Calculations with LDA in GPAW were made for 15 films that contain zirconium, and the density of states near the Fermi level and work function obtained from them are listed below. All structures used here had first been relaxed with PBEsol.

| crystal | crystal structure | film | DOS within 0.2 eV of the Fermi level (states/eV per atom) | work function (eV) |
|---|---|---|---|---|
| Sc5Zr2B14(11-20) | – | 11 Å, Zr at the surface | 0.418 | 4.036 |
| Zr2SiGe(100) | Pmn2_1 | 5.7 Å | 0.419 | 3.991 |
| ZrTiSi4(110) | C2/m | 10.5 Å | 0.424 | 3.447 |
| Lu2ZrB6(11-20) | – | 10 Å, Zr at the surface | 0.438 | 4.111 |
| ZrGe(100) | Pnma | 7.0 Å | 0.532 | 3.065 |
| ZrTiSi2(100) | – | 7 Å, Zr at the surface | 0.535 | 3.792 |
| ZrHfIn2(010) | P2_1/m | 10.2 Å | 0.790 | 4.113 |
| Zr2Si(101) | I4/mcm | 10.3 Å | 0.802 | 3.591 |
| ZrAg(001) | P4/nmm | 19.6 Å | 0.883 | 4.170 |
| ZrIr2MoSi2(010) | Pmc2_1 | 7.2 Å | 0.912 | 4.139 |
| ZrCo2Si2(100) | I4/mmm | 3.7 Å | 0.929 | 4.801 |
| LiZr(100) | P4/nmm | 7.5 Å | 0.969 | 3.208 |
| Zr5Hf3Al2(11-20) | – | 8 Å, Al at the surface | 1.302 | 3.709 |
| ZrTa2(100) | I4/mmm | 8.4 Å | 1.359 | 3.746 |
| Sc3Zr3Al2(111) | – | 10 Å, Zr at the surface | 1.368 | 4.243 |

The density of states near the Fermi level and the work function did not show any clear connection here.